**Table of volume per atom, density and effective hole mass for crystals of two elements**

Listed below are 8 crystals of two elements. Their volume per atom, density and effective hole mass were calculated in VASP with LDA.

| crystal | structure | volume per atom (Å³) | density (g/cm³) | hole mass (mₑ) |
|---|---|---|---|---|
| Ta2O5 | Cm | 12.504 | 8.4 | 2.23 |
| SnC | R3m | 15.827 | 6.9 | 0.24 |
| Ag2S | Pn-3m | 24.292 | 5.6 | 0.48 |
| In2Se3 | P6_1 | 27.466 | 5.6 | 0.53 |
| Al2Se3 | R-3c | 19.986 | 4.8 | 0.49 |
| GeC7 | Cm | 7.077 | 4.6 | 0.57 |
| SiGe2 | Pmn2_1 | 21.286 | 4.5 | 0.11 |
| MgS | P4_2/mnm | 22.864 | 2.0 | 4.32 |

In this table, volume per atom does not follow effective hole mass in any clear way. Of all entries, MgS has the largest effective hole mass and SiGe2 the smallest effective hole mass, with 4.32 mₑ and 0.11 mₑ. LDA usually gives volumes slightly smaller than measured, and so densities slightly too high.